**Calculated electron affinity, band gap and ionisation energy of films that contain oxygen**

Below are the electron affinity, band gap and ionisation energy for 9 films that contain oxygen. I obtained every value from PBE0 calculations run in the unnamed code. The starting point was a set of structures relaxed earlier with PBE.

| crystal | crystal structure | film | electron affinity (eV) | band gap (eV) | ionisation energy (eV) |
|---|---|---|---|---|---|
| FeSiO3(001) | C2/c | 7.5 Å | 4.01 | 1.991 | 6.0 |
| ScAl2InO6(010) | P2_1/c | 10.3 Å | 3.56 | 3.968 | 7.5 |
| MgAlInO4(11-20) | R3m | 5.0 Å | 3.13 | 3.821 | 7.0 |
| ScPO4(100) | I-4 | 14.3 Å | 3.21 | 5.130 | 8.3 |
| V2Cd2O7(110) | C2/m | 5.5 Å | 3.86 | 4.872 | 8.7 |
| MgCoO2(100) | Pmn2_1 | 9.8 Å | 2.37 | 3.719 | 6.1 |
| Mg2CdO3(10-10) | P-3m1 | 10.8 Å | 3.08 | 1.447 | 4.5 |
| MgGeO3(001) | C2/m | 22.9 Å | 4.00 | 3.792 | 7.8 |
| ZrTi3O8(010) | Cmmm | 10.0 Å | 4.82 | 3.762 | 8.6 |

Among these results, Mg2CdO3(10-10) has the smallest band gap (1.447 eV) and ScPO4(100) the largest band gap (5.130 eV). On the whole, a larger band gap is mostly found in the crystals whose ionisation energy is higher. I note an exception in ZrTi3O8(010) compared with ScAl2InO6(010): its ionisation energy is higher (8.6 eV versus 7.5 eV), while its band gap is smaller (3.762 eV versus 3.968 eV). Although FeSiO3(001) (6.0 eV) and MgCoO2(100) (6.1 eV) are nearly equal in ionisation energy, they differ clearly in band gap, with 1.991 eV and 3.719 eV respectively.